## Calculated surface energy and density of states near the Fermi level of films that contain bismuth

The 9 films that contain bismuth in the table below were calculated with PBE in CP2K 2026.2, and for each we give the surface energy and density of states near the Fermi level.

| crystal | crystal structure | film | surface energy (J/m²) | DOS within 0.2 eV of the Fermi level (states/eV per atom) |
|---|---|---|---|---|
| ZnBi(001) | Pbca | 12.7 Å | 0.1 | 0.170 |
| YBi(001) | rock salt | 12.7 Å | 0.5 | 0.153 |
| PtBi2(001) | Pa-3 | 13.7 Å | 0.6 | 0.397 |
| CuAuSnBi(11-20) | P3m1 | 6.7 Å | 0.6 | 0.516 |
| La2BiO2(100) | I4/mmm | 4.1 Å | 0.7 | 0.444 |
| NiPdBiSb(11-20) | P3m1 | 8.3 Å | 0.7 | 0.635 |
| RhBi(10-10) | NiAs type | 10.9 Å | 0.7 | 0.498 |
| AlNiPdBi(100) | Pmn2_1 | 12.5 Å | 0.9 | 0.490 |
| HfPdBi(110) | I4mm | 11.9 Å | 1.0 | 0.704 |

The density of states near the Fermi level ranges from 0.153 states/eV per atom for YBi(001) to 0.704 states/eV per atom for HfPdBi(110). The density of states near the Fermi level and the surface energy largely go together in this set: a higher density of states near the Fermi level usually comes with a higher surface energy. One exception is given by CuAuSnBi(11-20) and La2BiO2(100): the density of states near the Fermi level is higher for CuAuSnBi(11-20) (0.516 states/eV per atom) than for La2BiO2(100) (0.444 states/eV per atom), while the surface energy is lower for CuAuSnBi(11-20) (0.6 J/m²) than for La2BiO2(100) (0.7 J/m²). Of the crystals listed, 3 contain palladium. Their density of states near the Fermi level averages 0.610 states/eV per atom, against 0.363 states/eV per atom for the remaining ones.